Using MACE-MPA-0 as implemented in MACE 0.3.16, we computed the formation energy, bulk modulus and transverse speed of sound of 11 crystals of space group P4/nmm. The table below summarizes these values. The mean atomic mass is included for reference and is obtained from the formula alone, not from the calculations.

```
crystal,mean atomic mass (u),formation energy (eV/atom),bulk modulus (GPa),transverse speed of sound (km/s)
In2AsP,83.9,-0.0153,71,2.2
CdCoAs,82.1,-0.0833,94,1.1
Ta4Co2WMo,140.2,-0.1095,246,2.4
TaSiP,80.0,-0.5724,154,3.2
TaNbC2,74.5,-0.5947,355,4.2
ZrNbC2,52.0,-0.7230,290,5.1
TaNbN,96.0,-0.7447,305,2.5
TiVN,37.6,-1.2073,212,4.6
HfTiN2,63.6,-1.7859,263,3.7
LaYH2O2,43.6,-2.3557,108,3.4
La4BiSbO4,95.0,-2.8273,70,2.1
```

- The highest bulk modulus in the table belongs to TaNbC2 (355 GPa), and the lowest belongs to La4BiSbO4 (70 GPa).
- There is a broad tendency for the transverse speed of sound to be higher in crystals whose bulk modulus is higher.
- The trend does not hold for TaNbN and TiVN. Although the bulk modulus of TaNbN, 305 GPa, is higher than that of TiVN, 212 GPa, its transverse speed of sound is lower, at 2.5 km/s against 4.6 km/s.
- Another case that runs against the trend involves Ta4Co2WMo and LaYH2O2. Although the bulk modulus of Ta4Co2WMo is higher (246 GPa versus 108 GPa), its transverse speed of sound (2.4 km/s) is lower than that of LaYH2O2 (3.4 km/s).